Calculations with MACE-MPA-0 in MACE gave the lattice parameter a and bulk modulus shown here. The table contains 6 crystals of space group P3m1 that contain carbon.

```
crystal	a (Å)	bulk modulus (GPa)
Ta4NbVC2N4	2.968	320.3
TiWC	3.015	262.4
WSiC2	3.084	165.5
Si5SnPbC5	3.179	92.3
V3Ge2Sn2C3	3.405	93.4
Al5Ga5P2C6	3.442	128.5
```

Among these crystals, the bulk modulus is highest for Ta4NbVC2N4 (320.3 GPa). It is lowest for Si5SnPbC5 (92.3 GPa). The lattice parameter a and the bulk modulus tend to move in opposite directions. Where the lattice parameter a is larger, the bulk modulus is mostly lower. Al5Ga5P2C6 and Si5SnPbC5 form an exception. The lattice parameter a of Al5Ga5P2C6 is 3.442 Å, against 3.179 Å for Si5SnPbC5. The bulk modulus of Al5Ga5P2C6 is 128.5 GPa, which is higher than the 92.3 GPa of Si5SnPbC5.